Lattice parameter a, density and lattice parameter b calculated for crystals of space group Cmmm that contain hydrogen

We consider 6 crystals of space group Cmmm that contain hydrogen. Their lattice parameter a, density and lattice parameter b were calculated at the PET-OMat-S level with UPET and are listed in the table.

```
crystal,a (Å),density (g/cm³),b (Å)
Zn2NiH4,5.58,5.590,6.39
Mg2NiH4,6.23,2.845,6.40
Ca2NiH4,6.99,2.700,7.13
ZrFeH2,6.50,6.900,7.26
ZrCoH2,6.41,7.168,7.44
ZrNiH2,6.45,7.048,7.58
```

As a rule, though not without exceptions, the crystals with the larger lattice parameters b also show the higher densities. Compared with Zn2NiH4, Ca2NiH4 has a larger lattice parameter b (7.13 Å versus 6.39 Å) but a density that is lower (2.700 g/cm³ versus 5.590 g/cm³), contrary to the general tendency. With almost equal lattice parameters b (6.39 Å for Zn2NiH4, 6.40 Å for Mg2NiH4), the two crystals still differ distinctly in density: 5.590 g/cm³ against 2.845 g/cm³. Of all entries, ZrNiH2 shows the largest lattice parameter b and Zn2NiH4 the smallest, at 7.58 Å and 6.39 Å respectively.